Volume per atom and density of states near the Fermi level of crystals that contain silicon

For 14 crystals that contain silicon, the volume per atom and density of states near the Fermi level given below were obtained from r2SCAN+SOC calculations performed with the unnamed code.

```json
[
  {"crystal": "Si5Pb3", "structure": "Pmm2", "volume per atom (Å³)": 26.68, "DOS within 0.2 eV of the Fermi level (states/eV per atom)": 0.22},
  {"crystal": "Si2Ge3C", "structure": "P3m1", "volume per atom (Å³)": 18.07, "DOS within 0.2 eV of the Fermi level (states/eV per atom)": 0.10},
  {"crystal": "W2MoSi6", "structure": "C2/m", "volume per atom (Å³)": 13.39, "DOS within 0.2 eV of the Fermi level (states/eV per atom)": 0.07},
  {"crystal": "TaSi2", "structure": "Cmcm", "volume per atom (Å³)": 14.90, "DOS within 0.2 eV of the Fermi level (states/eV per atom)": 0.37},
  {"crystal": "ZrSi2", "structure": "Cmcm", "volume per atom (Å³)": 16.75, "DOS within 0.2 eV of the Fermi level (states/eV per atom)": 0.22},
  {"crystal": "Zr3WSi2", "structure": "Fmm2", "volume per atom (Å³)": 17.76, "DOS within 0.2 eV of the Fermi level (states/eV per atom)": 0.57},
  {"crystal": "NbMoSi4", "structure": "P4/mmm", "volume per atom (Å³)": 13.97, "DOS within 0.2 eV of the Fermi level (states/eV per atom)": 0.23},
  {"crystal": "Si2SnC5", "structure": "P3m1", "volume per atom (Å³)": 10.95, "DOS within 0.2 eV of the Fermi level (states/eV per atom)": 0.09},
  {"crystal": "PtSi", "structure": "Pnma", "volume per atom (Å³)": 15.04, "DOS within 0.2 eV of the Fermi level (states/eV per atom)": 0.23},
  {"crystal": "W2MoSi6", "structure": "Fmmm", "volume per atom (Å³)": 13.39, "DOS within 0.2 eV of the Fermi level (states/eV per atom)": 0.07},
  {"crystal": "SiGe4Pb3", "structure": "P-43m", "volume per atom (Å³)": 28.75, "DOS within 0.2 eV of the Fermi level (states/eV per atom)": 0.10},
  {"crystal": "PdMoSi2", "structure": "P4/mmm", "volume per atom (Å³)": 13.90, "DOS within 0.2 eV of the Fermi level (states/eV per atom)": 0.51},
  {"crystal": "Zr2AlSi2", "structure": "Immm", "volume per atom (Å³)": 17.17, "DOS within 0.2 eV of the Fermi level (states/eV per atom)": 0.42},
  {"crystal": "TiNb2SiC4", "structure": "P3m1", "volume per atom (Å³)": 12.93, "DOS within 0.2 eV of the Fermi level (states/eV per atom)": 0.45}
]
```

In the present data, the density of states near the Fermi level gives no reliable indication of the volume per atom. The volume per atom ranges from 10.95 Å³ for Si2SnC5 to 28.75 Å³ for SiGe4Pb3.